**Calculated density of states near the Fermi level and outward shift of the neighbours for point defects in crystals that contain manganese**

Each row gives density of states near the Fermi level and outward shift of the neighbours for one of 9 point defects in crystals that contain manganese. The numbers were calculated with PBEsol, using the unnamed code.

\begin{tabular}{lrrrr}
\hline
crystal & crystal structure & defect & DOS within 0.4 eV of the Fermi level (states/eV per atom) & mean outward shift of neighbours (Å) \\
\hline
MnInO3 & P6\_3/mmc & In-on-Mn antisite, cell of 30 atoms & 0.134 & 0.135 \\
LiMnPd2 & Heusler & Mn-on-Pd antisite, cell of 32 atoms & 0.407 & 0.047 \\
MnAlFeAu & F-43m & Au-on-Mn antisite, cell of 32 atoms & 0.552 & 0.054 \\
MnCoB2 & I-4m2 & Co-on-Mn antisite, cell of 32 atoms & 0.603 & 0.002 \\
MnAl2Ni & P4/mmm & Al vacancy, cell of 31 atoms & 0.608 & -0.081 \\
MnP & Pnma & Mn vacancy, cell of 31 atoms & 0.728 & -0.061 \\
MnFeNiPt & P4mm & Pt vacancy, cell of 31 atoms & 0.935 & -0.050 \\
MnFeCoNi5 & P4/mmm & Ni vacancy (next to 2 Co, 2 Fe, 2 Mn and 6 Ni), cell of 31 atoms & 0.962 & -0.025 \\
MnPt8 & I4/mmm & Pt vacancy (next to 1 Mn and 11 Pt), cell of 26 atoms & 1.169 & -0.052 \\
\hline
\end{tabular}

Crystals with a larger outward shift of the neighbours mostly have a lower density of states near the Fermi level. Compare the Ni vacancy in MnFeCoNi5 (outward shift of the neighbours -0.025 Å, density of states near the Fermi level 0.962 states/eV per atom) with the Al vacancy in MnAl2Ni (outward shift of the neighbours -0.081 Å, density of states near the Fermi level 0.608 states/eV per atom). Here the crystal with the larger outward shift of the neighbours has the higher density of states near the Fermi level. The largest outward shift of the neighbours in the table belongs to the In-on-Mn antisite in MnInO3, at 0.135 Å. The smallest belongs to the Al vacancy in MnAl2Ni, at -0.081 Å.